Net spin moment per atom and density of states near the Fermi level for a set of crystals that contain molybdenum

The table below lists the net spin moment per atom and density of states near the Fermi level of 10 crystals that contain molybdenum, as calculated with PBE in GPAW. Prior to these calculations, each crystal structure was relaxed with PBEsol. It should be kept in mind that the mean atomic mass depends only on the formula and is not a computed result.

```
crystal,structure,net moment per atom (μB),DOS within 0.2 eV of the Fermi level (states/eV per atom),mean atomic mass (u)
Co4WMo,F-43m,0.310,1.7,85.92
FeCu2MoSb2,P4mm,0.415,1.0,87.07
Ba2CoMoO6,P4/mmm,0.280,0.4,52.55
NiMoSi,half-Heusler,0.483,1.0,60.91
CuMoN2,P6_3/mmc,0.141,0.7,46.88
MoTeO4,Cmmm,0.333,0.3,47.92
FeCo3Cu3Mo,P-4m2,0.570,1.0,64.90
Co2IrMo,P4/mmm,0.150,0.9,101.51
MoO2,P4_2/mnm,0.653,0.4,42.65
FeWMoB2,Cmmm,0.343,0.5,71.45
```

If the crystals are sorted by net spin moment per atom, the values of mean atomic mass show no recognisable trend.